## Table of density and mean nearest-neighbour distance for crystals of three elements

For 8 crystals of three elements, the density and mean nearest-neighbour distance were calculated with PBE using GPAW 26.7.0, and the results are collected below. The listed mean atomic mass derives from composition alone, not from the calculations.

```
crystal   structure  density (g/cm³)  mean atomic mass (u)  mean nearest-neighbour distance (Å)
Mg10GaTl         C2            3.194                  43.1                                 3.09
CaZn2Ga2     P4/nmm            5.264                  62.1                                 2.68
In5As4P          Cm            5.226                  90.5                                 2.64
Mn3Zn4Cu      Im-3m            7.500                  61.2                                 2.60
Ag6TeSe5       P3m1            6.024                  97.5                                 2.57
MnFeNi2        P4mm            8.584                  57.0                                 2.47
FeCo2Si     Heusler            7.480                  50.4                                 2.44
YNi2P2       I4/mmm            6.288                  53.6                                 2.42
```

A larger mean nearest-neighbour distance mostly goes with a lower density, though not in every case. Exceptions exist. One is Mn3Zn4Cu, whose mean nearest-neighbour distance of 2.60 Å is larger than the 2.42 Å of YNi2P2, while its density of 7.500 g/cm³ is higher than the 6.288 g/cm³ of YNi2P2.